# Band gap, lattice parameter a and density of crystals of space group P2_1/c that contain oxygen

This table covers 8 crystals of space group P2_1/c that contain oxygen. The columns give band gap, lattice parameter a and density, calculated with LDA in CP2K 2026.2. The column for mean atomic mass is not a result of the calculations. It is taken from the formula.

| crystal | mean atomic mass (u) | band gap (eV) | a (Å) | density (g/cm³) |
|---|---|---|---|---|
| VO2 | 27.6 | 0.000 | 4.675 | 5.2 |
| TiO2 | 26.6 | 2.128 | 4.731 | 4.8 |
| Sn2P2O7 | 37.4 | 3.136 | 5.048 | 4.3 |
| SiGeO4 | 27.5 | 3.366 | 5.065 | 5.5 |
| ZrO2 | 41.1 | 3.559 | 5.080 | 6.0 |
| ZrSnO4 | 45.7 | 3.008 | 5.123 | 6.9 |
| La2MgTiO6 | 44.6 | 3.372 | 5.504 | 6.3 |
| CaLa2TiO6 | 46.2 | 3.327 | 5.611 | 5.9 |

Sorted by mean atomic mass, the crystals show a mostly rising lattice parameter a. A crystal with a higher mean atomic mass usually has a larger lattice parameter a. VO2 and TiO2 break the trend. The mean atomic mass is higher for VO2 (27.6 u) than for TiO2 (26.6 u). The lattice parameter a is smaller for VO2 (4.675 Å) than for TiO2 (4.731 Å). Split the table by whether the crystals contain titanium. The 3 that do have a mean lattice parameter a of 5.282 Å. The others have a mean of 4.998 Å. CaLa2TiO6 has the largest lattice parameter a in the table, 5.611 Å. The smallest lattice parameter a belongs to VO2, with 4.675 Å. With LDA, calculated volumes usually fall slightly below measured ones. The densities come out slightly high.